Table of density of states near the Fermi level and change in volume per atom: point defects in crystals that contain tantalum

We calculated the density of states near the Fermi level and change in volume per atom of 11 point defects in crystals that contain tantalum with PBEsol, using Quantum ESPRESSO 7.5. The results are collected in the table.

| crystal | crystal structure | defect | DOS within 0.4 eV of the Fermi level (states/eV per atom) | change in volume (%) |
|---|---|---|---|---|
| Ta2AsP | Imm2 | 25% Nb | 0.206 | 0.22 |
| TiTa3NbC5 | R3m | 16.7% Pb | 0.275 | 5.41 |
| TaC | rock salt | Sc-doped, cell of 54 atoms | 0.299 | 0.16 |
| TiTa2C3 | P-3m1 | Ge-doped, cell of 24 atoms | 0.308 | 5.00 |
| TaNb4N5 | Cm | 20% O | 0.316 | 0.50 |
| Ti2Ta2NbC5 | R3m | 25% W | 0.322 | 0.26 |
| TiTa2AlC2 | P3m1 | 25% Nb | 0.335 | 0.20 |
| TaMoCN | P3m1 | 16.7% Sb | 0.360 | 4.37 |
| TaVC2 | R-3m | 14.3% W | 0.405 | 1.13 |
| TaNbN | P31m | S-doped, cell of 27 atoms | 0.462 | 3.10 |
| Zr3Ta3Mo2Si4 | Amm2 | Mn-doped, cell of 24 atoms | 0.636 | -0.34 |

The highest density of states near the Fermi level in the table belongs to Mn-doped Zr3Ta3Mo2Si4, at 0.636 states/eV per atom. The lowest belongs to Ta2AsP with 25% Nb, at 0.206 states/eV per atom. We see no clear connection between the change in volume per atom and the density of states near the Fermi level of these crystals.